Let us work through a set of 20 crystals that contain tellurium. Their minimum direct gaps were calculated with GPAW at the WC level and are listed below. Before these calculations, the crystal structures had been relaxed with PBE. One column is different: the mean atomic mass is simply taken from the formula of each crystal.

| crystal | minimum direct gap (eV) | mean atomic mass (u) |
|---|---|---|
| TeO2 (P2_12_12_1) | 3.1 | 53 |
| Ga2TeS2 (I4_1md) | 2.0 | 66 |
| Mg4Te3Se (P3m1) | 1.9 | 70 |
| NaYTeSe (R3m) | 2.2 | 80 |
| NaSbTeSe (R3m) | 1.1 | 88 |
| NaLaTeSe (R3m) | 2.2 | 92 |
| CaZn3Te4 (Amm2) | 1.0 | 93 |
| ZnTe (P6_3mc) | 1.0 | 96 |
| ZnTe (zinc blende) | 1.0 | 96 |
| RbFeTe2 (C2/c) | 0.5 | 99 |
| GeSnTeSe (P1) | 0.2 | 99 |
| Ga2CdTe4 (I-4) | 1.0 | 109 |
| NaBiTeSe (R3m) | 1.2 | 110 |
| Tl6TeO6 (R-3) | 1.5 | 112 |
| Cd4Te3Se (P3m1) | 0.2 | 114 |
| CdTe (wurtzite) | 0.5 | 120 |
| Tl2CdSnTe4 (I-42m) | 0.5 | 144 |
| Hg3PbTe2Se2 (Pm) | 0.3 | 153 |
| LuTlTe2 (R-3m) | 1.4 | 159 |
| TlBiTe2 (R-3m) | 0.4 | 167 |

The mean atomic mass alone does not settle the minimum direct gap. For NaLaTeSe and CaZn3Te4, the mean atomic mass is 92 u and 93 u, nearly equal, but the minimum direct gap is 2.2 eV and 1.0 eV. In most rows, the minimum direct gap is smaller when the mean atomic mass is higher. This is a tendency rather than a strict rule. A departure from this is found for LuTlTe2 and GeSnTeSe. Although the mean atomic mass of LuTlTe2 is higher (159 u versus 99 u), its minimum direct gap is larger (1.4 eV versus 0.2 eV). Splitting the table helps here. The 4 crystals that contain cadmium average 0.6 eV in minimum direct gap, while the rest average 1.3 eV.